Ionisation energy and band gap in films that contain cadmium, computed values

The table lists ionisation energy and band gap for 19 films that contain cadmium, all calculated at the PBE level with Quantum ESPRESSO 7.5.

| crystal | crystal structure | film | ionisation energy (eV) | band gap (eV) |
|---|---|---|---|---|
| BaCdSbF(100) | P4/nmm | 4.6 Å | 3.691 | 0.68 |
| Li2ZnCdP2(11-20) | R3m | 4.2 Å | 4.203 | 1.41 |
| CdAs(001) | Pbca | 4.1 Å | 4.575 | 1.06 |
| CdSiAs2(11-20) | – | 8 Å, As at the surface | 4.866 | 0.35 |
| CdPbTeSe(11-20) | R3m | 6.5 Å | 4.962 | 1.63 |
| CdSnSbP(11-20) | R3m | 4.4 Å | 5.085 | 0.93 |
| HgCdTe2(11-20) | R3m | 9.4 Å | 5.156 | 0.90 |
| Cd2HgTe2Se(100) | I-4m2 | 6.9 Å | 5.171 | 0.97 |
| ZnCd3HgTe5(11-20) | R3m | 9.2 Å | 5.225 | 1.20 |
| ZnCd2Te3(100) | I-4m2 | 4.6 Å | 5.333 | 1.95 |
| MgCd2Te3(11-20) | P3m1 | 4.6 Å | 5.565 | 2.21 |
| CdHgSeS(11-20) | P3m1 | 4.3 Å | 5.800 | 1.75 |
| ZnCdO2(11-20) | P3m1 | 6.9 Å | 5.822 | 0.92 |
| Zn4CdS5(100) | I-4m2 | 5.9 Å | 5.844 | 2.00 |
| Cd4Se3S(010) | Cm | 8.7 Å | 5.881 | 1.57 |
| ZnCd2SeS2(11-20) | P3m1 | 8.3 Å | 5.922 | 1.67 |
| Cd2SnF6(100) | I4/mmm | 4.0 Å | 6.008 | 1.82 |
| Cd3Br2F4(111) | – | 10 Å, Br at the surface | 7.118 | 2.02 |
| CdF2(111) | fluorite | 15.9 Å | 8.276 | 2.97 |

At 8.276 eV, the ionisation energy of CdF2(111) is the highest in the set, while BaCdSbF(100) sits at the bottom with 3.691 eV. In general, ionisation energy and band gap go up together here, with a few departures.

Not every pair fits. ZnCdO2(11-20) has 5.822 eV for the ionisation energy and CdPbTeSe(11-20) has 4.962 eV, but the band gap of ZnCdO2(11-20) (0.92 eV) is smaller than that of CdPbTeSe(11-20) (1.63 eV). Splitting the table, the 4 crystals that contain fluorine give a mean ionisation energy of 6.273 eV, and the remaining ones 5.294 eV.